Computed values for cadmium-doped crystals: change in volume per atom, distance to the site's neighbours and maximum gap near the Fermi level

Calculations with PBEsol in VASP give the change in volume per atom, distance to the site's neighbours and maximum gap near the Fermi level for each of the 9 cadmium-doped crystals in the table.

| crystal | crystal structure | defect | change in volume (%) | mean distance to neighbours (Å) | max. gap near the Fermi level (eV) |
|---|---|---|---|---|---|
| BAs | zinc blende | Cd-doped, cell of 54 atoms | 3.0 | 2.39 | 0.643 |
| ScAl3N4 | P3m1 | Cd-doped, cell of 32 atoms | 2.8 | 2.18 | 2.344 |
| AlGaO3 | R3c | Cd-doped, cell of 40 atoms | 2.1 | 2.21 | 3.342 |
| Zn2SeS | R3m | Cd-doped, cell of 28 atoms | 1.7 | 2.55 | 1.382 |
| Ga5InP6 | Pmm2 | Cd-doped, cell of 24 atoms | 1.7 | 2.49 | 0.951 |
| Zn2TeSe | P-4m2 | Cd-doped, cell of 32 atoms | 1.4 | 2.69 | 0.850 |
| ZnTe | zinc blende | Cd-doped, cell of 32 atoms | 1.2 | 2.78 | 1.180 |
| GaIn2P3 | I-4m2 | Cd-doped, −1% biaxial strain in the (001) plane, cell of 30 atoms | 0.6 | 2.53 | 0.855 |
| Na3Sb | P6_3/mmc | Cd-doped, cell of 24 atoms | 0.3 | 3.21 | 0.245 |

The change in volume per atom mostly runs against the distance to the site's neighbours: crystals with a larger distance to the site's neighbours generally show a smaller change in volume per atom. Not every pair follows the tendency. Cd-doped Zn2TeSe has the larger distance to the site's neighbours (2.69 Å, compared with 2.53 Å for Cd-doped GaIn2P3), yet its change in volume per atom is larger (1.4 %, compared with 0.6 %).